The table below lists the band gap and volume per atom of 9 crystals that contain aluminium, as they were calculated with r2SCAN in the unnamed code.

| crystal | band gap (eV) | volume per atom (Å³) |
|---|---|---|
| Al6Cu5Rh (Pmmm) | 0.0 | 13.0 |
| AlRu5 (P-62m) | 0.0 | 13.6 |
| Ti3Al (Cu3Au type) | 0.0 | 16.5 |
| Mg5ZnAl2 (Amm2) | 0.0 | 19.4 |
| AlSb (R-3m) | 0.0 | 22.6 |
| Al3Ga3AsN5 (P3m1) | 0.0 | 12.5 |
| Al5Cu (Pmmm) | 0.0 | 15.1 |
| Al6Sb3As2P (P31m) | 0.8 | 25.6 |
| Al2CuAgTe4 (I-4) | 1.6 | 29.0 |

Crystals with a larger band gap tended to have a larger volume per atom as well.